# Exercise on crystals of four elements: mean nearest-neighbour distance and minimum optical phonon frequency

We start from 9 crystals of four elements. For each of them the table gives the mean nearest-neighbour distance and minimum optical phonon frequency, calculated at the PBE level with VASP.

\begin{tabular}{lrr}
\hline
crystal & mean nearest-neighbour distance (Å) & min. optical phonon at Γ (cm⁻¹) \\
\hline
Li6S2ICl (P4/mmm) & 2.5061 & -128.11 \\
Zn2Cd2SeS3 (P3m1) & 2.4606 & 35.60 \\
NaZr2BiO6 (P4mm) & 2.1152 & -52.81 \\
Sr2ZrHfO6 (P4mm) & 2.1968 & 43.73 \\
Cs2RbYF6 (Fm-3m) & 2.4944 & -73.59 \\
ScSnSe2I (I-4m2) & 2.7814 & 27.02 \\
YSc3GaN5 (R3m) & 2.2619 & 80.96 \\
ScAl2InN4 (R-3m) & 2.1411 & 111.46 \\
BaCaTi2O6 (Pmm2) & 2.0179 & 113.55 \\
\hline
\end{tabular}

Of the crystals in the table, ScSnSe2I has the largest mean nearest-neighbour distance, 2.7814 Å, and BaCaTi2O6 has the smallest, 2.0179 Å. Crystals with a higher minimum optical phonon frequency mostly have a smaller mean nearest-neighbour distance, although this is a tendency rather than a strict rule. The tendency does not hold for YSc3GaN5 and NaZr2BiO6. The minimum optical phonon frequency of YSc3GaN5 is higher, 80.96 cm⁻¹ against -52.81 cm⁻¹, but its mean nearest-neighbour distance, 2.2619 Å, is larger than that of NaZr2BiO6, 2.1152 Å. ScSnSe2I and Cs2RbYF6 likewise do not follow the pattern, because ScSnSe2I combines the higher minimum optical phonon frequency (27.02 cm⁻¹ versus -73.59 cm⁻¹) with a mean nearest-neighbour distance that is larger (2.7814 Å versus 2.4944 Å). Before using a structure, check its phonon table. Any negative frequency there is an imaginary frequency, so the structure would not be stable in the form shown.